We calculate density and volume per atom for 19 crystals that contain hafnium with MACE-MPA-0, using MACE, and list them below.

| crystal | density (g/cm³) | volume per atom (Å³) |
|---|---|---|
| ZrHfTi2O8 (Imm2) | 5.769 | 11.835 |
| HfMoC (Pnma) | 11.324 | 14.002 |
| Hf3Ge4Sn (P-43m) | 6.759 | 29.010 |
| Y2Hf2O7 (C2/m) | 5.895 | 16.562 |
| ZrHfN2O (I4mm) | 5.841 | 17.837 |
| ZrHfTi2O8 (I-4) | 6.182 | 11.045 |
| Hf3SnO8 (C222) | 7.616 | 14.212 |
| Zr2HfSiO8 (I-4) | 6.487 | 11.029 |
| K2HfPbO4 (P-3m1) | 5.856 | 18.710 |
| YHf2TaO8 (I-4) | 8.804 | 11.864 |
| HfTiSi3Ge (C2) | 6.793 | 15.614 |
| HfTiCr2N4 (P2/m) | 8.383 | 9.566 |
| HfTi3 (P4/mmm) | 7.198 | 18.576 |
| Zr2HfGeO8 (R-3m) | 7.210 | 10.777 |
| Hf6FeSb2 (P-62m) | 12.330 | 20.505 |
| Zr2HfTiSi4 (Pm) | 6.447 | 16.780 |
| HfTa3Se7O (Pmm2) | 7.605 | 23.475 |
| Sr2HfTiO6 (P4/mmm) | 6.224 | 13.275 |
| ZrHfSi4 (Pmma) | 6.440 | 16.418 |

The density is highest for Hf6FeSb2, at 12.330 g/cm³, and lowest for ZrHfTi2O8 (Imm2), at 5.769 g/cm³. The table shows no consistent connection between density and volume per atom. To get the density in g/cm³, divide the mean atomic mass (in u) by the volume per atom (in Å³) and multiply by 1.6605. Calculations like these leave open whether each crystal can actually be made. Some are purely hypothetical.